The table below lists the mean nearest-neighbour distance, longitudinal speed of sound and Poisson's ratio of 9 crystals of two elements, as calculated with PET-OMat-S in UPET 0.3.1.

| crystal | mean nearest-neighbour distance (Å) | longitudinal speed of sound (km/s) | Poisson's ratio |
|---|---|---|---|
| CuAg3 (Cu3Au type) | 2.8504 | 3.6 | 0.379 |
| PdPb (NiAs type) | 2.8602 | 3.0 | 0.401 |
| RuB2 (Fddd) | 2.0164 | 8.4 | 0.245 |
| CoAu (P4/mmm) | 2.7179 | 3.8 | 0.358 |
| TiZn2 (I4/mmm) | 2.7338 | 5.0 | 0.282 |
| MnFe3 (R-3m) | 2.4378 | 5.8 | 0.292 |
| SiGe (P3m1) | 2.4059 | 6.1 | 0.207 |
| NiCu4 (C2/m) | 2.5164 | 5.1 | 0.332 |
| Zn3In2 (R-3m) | 2.7334 | 3.0 | 0.356 |

The largest mean nearest-neighbour distance is found for PdPb and the smallest for RuB2. A tendency can be seen in the table: a larger mean nearest-neighbour distance mostly comes with a lower longitudinal speed of sound. Compare CuAg3 with Zn3In2. The mean nearest-neighbour distance is larger for CuAg3 (2.8504 Å, against 2.7334 Å), while the longitudinal speed of sound of CuAg3 is higher (3.6 km/s, against 3.0 km/s).